## Density of states near the Fermi level, distance to the site's neighbours and change in volume per atom across a set of tin-doped crystals

For 7 tin-doped crystals we list here the density of states near the Fermi level, distance to the site's neighbours and change in volume per atom, which were obtained from calculations with HSE12, carried out in the unnamed code.

```
crystal   crystal structure                      defect  DOS within 0.4 eV of the Fermi level (states/eV per atom)  mean distance to neighbours (Å)  change in volume (%)
Nb2GaC             P6_3/mmc  Sn-doped, cell of 32 atoms                                                        0.3                             3.00                  1.17
AlPt3            Cu3Au type  Sn-doped, cell of 32 atoms                                                        0.4                             2.80                  1.36
InPt7                 Fm-3m  Sn-doped, cell of 32 atoms                                                        0.7                             2.80                  0.14
CuPd              CsCl type  Sn-doped, cell of 32 atoms                                                        0.2                             2.63                  1.45
Si2Ge9C                P3m1  Sn-doped, cell of 36 atoms                                                        0.0                             2.56                  1.79
NiSi                  P2_13  Sn-doped, cell of 32 atoms                                                        0.2                             2.54                  2.91
AlCo2Si2              P-3m1  Sn-doped, cell of 45 atoms                                                        0.2                             2.42                  1.52
```

The densities of states near the Fermi level range from 0.0 states/eV per atom for Sn-doped Si2Ge9C up to 0.7 states/eV per atom for Sn-doped InPt7. A tendency can be seen between the two properties, in that a larger change in volume per atom usually comes with a lower density of states near the Fermi level. A departure from this tendency is seen for Sn-doped AlPt3 and Sn-doped Nb2GaC. Of the two, Sn-doped AlPt3 has the larger change in volume per atom, 1.36 % compared with 1.17 %, whereas its density of states near the Fermi level, 0.4 states/eV per atom, is higher than the 0.3 states/eV per atom of Sn-doped Nb2GaC. Averaged over the 3 crystals that contain silicon, the density of states near the Fermi level comes to 0.1 states/eV per atom, compared with 0.4 states/eV per atom for the remainder.